For 7 crystals of two elements, the volume per atom and density were calculated with PBEsol+rVV10. The calculations were done in VASP. The table shows the results. The mean atomic mass column was not calculated. It comes from the formula of each crystal.

```
crystal,volume per atom (Å³),density (g/cm³),mean atomic mass (u)
SnO2 (rutile),12.2,6.860,50.24
ZnS (P6_3mc),19.2,4.220,48.72
CrBr2 (C2/m),25.8,4.541,70.60
PbSe (rock salt),28.2,8.423,143.09
ZnS (wurtzite),19.2,4.216,48.72
TiSe2 (CdI2 type),20.4,5.587,68.60
GeI2 (CdI2 type),34.1,5.302,108.81
```

When the mean atomic mass is higher, the volume per atom is usually larger too. One exception can be seen when SnO2 is compared with ZnS (P6_3mc). SnO2 has the higher mean atomic mass, 50.24 u against 48.72 u. But its volume per atom is smaller, 12.2 Å³ against 19.2 Å³. Of all crystals in the table, GeI2 has the largest volume per atom, at 34.1 Å³. SnO2 has the smallest volume per atom, at 12.2 Å³.